The table lists the mean nearest-neighbour distance and layer spacing of 15 sheets that contain oxygen, calculated with r2SCAN+D3(BJ) in the unnamed plane-wave code.

<table>
<tr><th>crystal</th><th>form</th><th>mean nearest-neighbour distance (Å)</th><th>layer spacing (Å)</th></tr>
<tr><td>V2O5</td><td>2 layers</td><td>1.68</td><td>4.38</td></tr>
<tr><td>Ca2CuBr2O2</td><td>3 layers</td><td>2.37</td><td>8.55</td></tr>
<tr><td>ZnSn3O4</td><td>3 layers</td><td>2.07</td><td>4.64</td></tr>
<tr><td>NbI2O</td><td>2 layers</td><td>2.33</td><td>7.45</td></tr>
<tr><td>CuSnO2</td><td>2 layers</td><td>2.00</td><td>4.50</td></tr>
<tr><td>LuBiS2O</td><td>2 layers</td><td>2.44</td><td>13.94</td></tr>
<tr><td>CdSn5O6</td><td>2 layers</td><td>2.16</td><td>4.78</td></tr>
<tr><td>MgSn2O3</td><td>2 layers</td><td>2.09</td><td>4.87</td></tr>
<tr><td>Sn2O3</td><td>2 layers</td><td>2.07</td><td>6.66</td></tr>
<tr><td>MgMn2O8</td><td>3 layers</td><td>1.63</td><td>5.74</td></tr>
<tr><td>Cu2Bi2SeSO2</td><td>3 layers</td><td>2.33</td><td>8.83</td></tr>
<tr><td>Bi2S2O</td><td>2 layers</td><td>2.49</td><td>13.92</td></tr>
<tr><td>Cu2SO4</td><td>2 layers</td><td>1.59</td><td>3.57</td></tr>
<tr><td>HfW2O8</td><td>3 layers</td><td>1.79</td><td>5.89</td></tr>
<tr><td>AgNO2</td><td>3 layers</td><td>1.48</td><td>3.33</td></tr>
</table>

The largest layer spacing in the table belongs to LuBiS2O (13.94 Å), the smallest to AgNO2 (3.33 Å). The layer spacing generally follows the mean nearest-neighbour distance: a larger mean nearest-neighbour distance mostly comes with a larger layer spacing. ZnSn3O4 has a larger mean nearest-neighbour distance than MgMn2O8 (2.07 Å against 1.63 Å), yet its layer spacing is smaller: 4.64 Å against 5.74 Å.